### A look at crystals that contain zirconium through their minimum direct gaps

Using CP2K 2026.2 and the PBEsol method, we computed the minimum direct gaps for 13 crystals that contain zirconium, and the table gathers them in one place. Before these calculations, each structure was relaxed with another method, PBE. The mean atomic mass in the table is not a result of the calculations. It follows directly from the chemical formula.

```
crystal             structure  minimum direct gap (eV)  mean atomic mass (u)
ZrHfTi2O8                C2/m                     2.11                 41.12
Zr3HfO8                  Immm                     3.55                 48.35
Zr2HfO6                 P-3m1                     3.73                 50.77
BaSrZrHfO6              F-43m                     3.38                 59.07
Zr2TiSiO8                Cmmm                     1.52                 32.20
ZrSi2GeO8                 I-4                     2.11                 29.00
PbZrO3       cubic perovskite                     2.29                 69.28
ZrTiSi2O8                 I-4                     2.45                 26.94
Ba3ZrSnPbO9              Amm2                     1.00                 64.87
ZrSiO4                 I4_1/a                     4.24                 30.55
Ba2ZrPbO6              P4/mmm                     0.51                 66.91
ZrTiN2O                    Cc                     1.78                 36.62
Sr2ZrTiO6              P4/mmm                     2.40                 41.03
```

In this table, the mean atomic mass and the minimum direct gap show no clear relation to each other. No crystal here exceeds ZrSiO4 in minimum direct gap, which reaches 4.24 eV, and none falls below Ba2ZrPbO6, at 0.51 eV.